Crystals that contain boron: effective electron mass and minimum direct gap

Using VASP 6.6.1 and PBEsol, the effective electron mass and minimum direct gap were calculated for 11 crystals that contain boron. The results are tabulated below.

| crystal | structure | electron mass (mₑ) | minimum direct gap (eV) |
|---|---|---|---|
| CaCdB4H16 | Cmm2 | 1.017 | 4.822 |
| SrSc2B2O7 | R32 | 0.615 | 4.559 |
| Al4InBN6 | Cm | 0.334 | 2.364 |
| Al2InBN4 | P-42m | 0.273 | 1.983 |
| ScInBN3 | Cm | 0.364 | 1.805 |
| AlB2As2P | P3m1 | 0.355 | 1.548 |
| Nb3B3N8 | P-6 | 1.034 | 1.475 |
| AlAg2BSe4 | I-4 | 0.126 | 1.282 |
| Al3BP4 | Amm2 | 0.499 | 0.910 |
| Al5BAs6 | Pmm2 | 0.321 | 0.807 |
| YScBN3 | Imm2 | 0.437 | 0.757 |

The effective electron mass is largest for Nb3B3N8 and smallest for AlAg2BSe4, with values of 1.034 mₑ and 0.126 mₑ respectively. No clear relation between the minimum direct gap and the effective electron mass is apparent in this table. For the 6 entries that contain aluminium, the effective electron mass averages 0.318 mₑ. The corresponding mean for the other entries is 0.693 mₑ.